Data on crystals that contain tantalum: minimum direct gaps

Calculations with G0W0@LDA in ABINIT gave the minimum direct gaps listed here for 7 crystals that contain tantalum. Structures used here come from an earlier relaxation with PBEsol. No calculation is needed for the mean atomic mass, which follows from the formula.

```
crystal	structure	mean atomic mass (u)	minimum direct gap (eV)
KTaO3	cubic perovskite	53.6	4.31
YTaO4	P-4m2	55.6	4.43
YTaO4	Cmmm	55.6	4.50
TaAlO4	Cmmm	45.3	3.76
NaTaO3	cubic perovskite	50.4	4.77
ScTaO4	Cmmm	48.3	4.32
TaAlO4	P-4m2	45.3	4.93
```

The minimum direct gap is largest for TaAlO4 (P-4m2) (4.93 eV) and smallest for TaAlO4 (Cmmm) (3.76 eV). The mean atomic mass and the minimum direct gap show no clear relation in this table.